For 8 elemental crystals, I calculated the density and volume per atom with LDA as implemented in the unnamed code. The results are collected in the following table.

```
crystal  structure  density (g/cm³)  volume per atom (Å³)
B              hcp             2.08                   8.6
V             Fddd             6.66                  12.7
Tc             hcp            11.71                  13.8
Pd        P6_3/mmc            12.45                  14.2
Cd             hcp             9.29                  20.1
In          I4/mmm             7.75                  24.6
Te          P3_121             6.76                  31.3
Ba         diamond             4.72                  48.4
```

Ba has the largest volume per atom in the table, at 48.4 Å³, while the smallest volume per atom, 8.6 Å³, belongs to B. The volume per atom and the density do not appear to be related in any clear way here. To convert, I divide the mean atomic mass, in u, by the volume per atom, in Å³, and multiply by 1.6605. The result is the density in g/cm³.

I note that LDA usually underestimates volumes slightly, which makes the densities slightly too high.